In the table, 13 crystals that contain iron are given with their maximum instantaneous d-shell moment and maximum lasting d-shell moment, which were obtained from PBEsol+DMFT calculations in w2dynamics. Prior to these calculations, the structures were relaxed with PBEsol. The DMFT results are for the paramagnetic state at 600 K. The mean atomic mass is derived from the formula of each crystal rather than calculated.

| crystal | structure | max. instantaneous moment of a d shell (μB) | mean atomic mass (u) | max. lasting moment of a d shell (μB) |
|---|---|---|---|---|
| FeCo | Amm2 | 1.96 | 57 | 0.7 |
| FeP | I4/mmm | 1.97 | 43 | 1.1 |
| Fe3Ge | P6_3/mmc | 2.11 | 60 | 1.3 |
| Fe7RhRe4Si4 | P-43m | 2.02 | 84 | 1.4 |
| Fe6SiGe2 | P-62m | 2.24 | 56 | 1.7 |
| Fe6PtGe | P4/mmm | 2.42 | 75 | 2.0 |
| FeCo3Si2 | Cm | 2.54 | 48 | 2.3 |
| Fe2CoPd | I4/mmm | 2.63 | 69 | 2.3 |
| Fe6SiPb | R-3m | 2.59 | 71 | 2.3 |
| FeCoNiPt | Pmmm | 2.76 | 92 | 2.5 |
| Fe2PdPt | Pmmm | 2.84 | 103 | 2.6 |
| FeNiPt2 | P2/m | 2.90 | 126 | 2.7 |
| Mn4FeCo3 | P4/mmm | 3.36 | 57 | 3.1 |

For Mn4FeCo3, a maximum instantaneous d-shell moment of 3.36 μB is calculated, which is the largest in the table. The smallest maximum instantaneous d-shell moment is that of FeCo, 1.96 μB. A tendency can be seen for the maximum lasting d-shell moment to be larger in crystals whose maximum instantaneous d-shell moment is larger. This does not hold for every pair. Fe3Ge has a larger maximum instantaneous d-shell moment than Fe7RhRe4Si4 (2.11 μB against 2.02 μB), but a smaller maximum lasting d-shell moment (1.3 μB against 1.4 μB).